## Volume per atom and degree of spin polarisation near the Fermi level of crystals that contain vanadium

We calculated the volume per atom and degree of spin polarisation near the Fermi level of 13 crystals that contain vanadium with LDA in GPAW 26.7.0. The results are collected in the table below.

| crystal | volume per atom (Å³) | degree of spin polarisation (%) |
|---|---|---|
| VGaPt2 (Heusler) | 14.26 | 42 |
| VFeO4 (Cmmm) | 8.86 | 60 |
| VRuGe2 (Heusler) | 13.59 | 9 |
| VFe (CsCl type) | 11.10 | 58 |
| VBeFe2 (Heusler) | 9.74 | 40 |
| VO2 (fluorite) | 8.40 | 100 |
| VMnO4 (Cmmm) | 9.03 | 36 |
| VSe2 (P6_3/mmc) | 18.49 | 17 |
| VCrO4 (Cmmm) | 9.20 | 70 |
| VTe2 (CdI2 type) | 22.65 | 0 |
| NbVTeS3 (P3m1) | 18.76 | 1 |
| VNiSi (half-Heusler) | 12.94 | 68 |
| VAu3 (Cu3Au type) | 16.36 | 40 |

VO2 has the highest degree of spin polarisation near the Fermi level, 100 %. VTe2 has the lowest, 0 %. Crystals with a larger volume per atom mostly have a lower degree of spin polarisation near the Fermi level. This is a tendency, not a strict rule. VNiSi and VMnO4 do not follow this tendency. VNiSi has the larger volume per atom (12.94 Å³ against 9.03 Å³), but its degree of spin polarisation near the Fermi level is higher (68 % against 36 %). Averaged over the 4 crystals that contain oxygen, the degree of spin polarisation near the Fermi level is 66 %. Averaged over the rest, it is 31 %.